Here are the calculated surface energy and mean nearest-neighbour distance for 8 films with (110) faces, obtained with PET-MAD-S 1.6 in UPET.

```
crystal       crystal structure    film  surface energy (J/m²)  mean nearest-neighbour distance (Å)
Ir(110)                     fcc   6.8 Å                    2.9                                 2.59
WSi2(110)                I4/mmm  11.3 Å                    2.3                                 2.54
NaSi2N3(110)             Cmc2_1   9.5 Å                    1.6                                 1.80
AlAs(110)           zinc blende   6.0 Å                    0.9                                 2.43
TiO2(110)                  C2/m   3.6 Å                    0.7                                 1.81
SiSe2(110)                I-42d   6.3 Å                    0.5                                 2.18
CdS(110)            zinc blende  12.4 Å                    0.5                                 2.49
TlBr(110)             rock salt   4.6 Å                    0.1                                 3.08
```

Across these crystals, the mean nearest-neighbour distance says little about the surface energy. The surface energy is highest for Ir(110) (2.9 J/m²) and lowest for TlBr(110) (0.1 J/m²).